The table listed the mean nearest-neighbour distance, lattice parameter c, Young's modulus and maximum zone-centre phonon frequency without LO shift of 6 crystals of the CdI2 type, calculated with LDA in SIESTA.

```
crystal  mean nearest-neighbour distance (Å)  c (Å)  Young's modulus (GPa)  max. phonon at Γ, no LO shift (cm⁻¹)
PtTe2                                   2.70   5.12                   94.5                                172.50
HfTe2                                   2.84   6.51                   66.9                                187.73
NaGe2                                   2.67   4.87                   46.8                                255.37
GeSe2                                   2.59   5.73                   44.3                                273.67
MgI2                                    2.90   6.70                   29.6                                277.67
PtS2                                    2.38   4.46                  150.8                                354.16
```

PtS2 showed the highest Young's modulus in the table (150.8 GPa), while the lowest Young's modulus, 29.6 GPa, was found for MgI2. A larger lattice parameter c mostly went together with a lower Young's modulus. The tendency did not hold for PtTe2 and NaGe2. With a larger lattice parameter c (5.12 Å against 4.87 Å), PtTe2 nevertheless had the higher Young's modulus of the two (94.5 GPa against 46.8 GPa).